# Crystals of space group I4/mcm compared by Poisson's ratio, Debye temperature, elastic constant C33 and elastic constant C44

This table holds calculated values of Poisson's ratio, Debye temperature, elastic constant C33 and elastic constant C44 for 6 crystals of space group I4/mcm. The calculations used r2SCAN and were run in GPAW.

```
crystal  Poisson's ratio  elastic Debye temperature (K)  C33 (GPa)  C44 (GPa)
CoGe2              0.285                          426.0        279      50.61
Al2Cu              0.333                          422.2        202      28.08
InTlSe2            0.285                          156.3         81      12.08
GaTlTe2            0.262                          151.6         69      15.17
InTlTe2            0.262                          141.5         61      13.54
TlSe               0.291                          137.4         71      10.85
```

- At the top of the Debye temperature range stands CoGe2 with 426.0 K. At the bottom stands TlSe with 137.4 K.
- As the Debye temperature grows, the elastic constant C33 tends to grow with it, though not in every case.
- An exception appears between GaTlTe2 (Debye temperature 151.6 K, elastic constant C33 69 GPa) and TlSe (Debye temperature 137.4 K, elastic constant C33 71 GPa). The Debye temperature is higher for GaTlTe2, but its elastic constant C33 is lower.